The data set contains 12 point defects in crystals that contain silicon. For each, the change in volume per atom and distance to the site's neighbours were calculated with optB88-vdW, using CP2K 2026.2.

```
crystal	crystal structure	defect	change in volume (%)	mean distance to neighbours (Å)
CoSi2	fluorite	Na-doped, cell of 24 atoms	3.0	2.480
Si11Sn	Cm	9.09% Ga	1.6	2.457
NbSi2	P6_222	16.7% Sc	1.5	2.755
TaWSi4	C2/m	25% Nb	1.1	2.691
Si3Ge5	P3m1	20% Al	0.4	2.512
HfTiSi4	Amm2	5% Ga	0.4	2.691
HfPdSi	Pnma	25% Sc	0.4	3.059
Si5Ge	C2/m	As-doped, cell of 24 atoms	-0.1	2.481
SiC	Imm2	25% N, −3% biaxial strain in the (110) plane	-0.5	1.874
Si3Pb	P-4m2	In-doped, cell of 32 atoms	-0.6	2.595
ZrTiSi4	F222	25% W	-1.1	2.771
SiGe5Sn2	P3m1	B-doped, cell of 32 atoms	-2.8	2.303
```

Within the table, the change in volume per atom is largest for Na-doped CoSi2, at 3.0 %, and smallest for B-doped SiGe5Sn2, at -2.8 %. The values of the change in volume per atom and of the distance to the site's neighbours appear unrelated across these crystals. The 3 crystals that contain germanium have a mean change in volume per atom of -0.8 %, compared with 0.6 % for the others.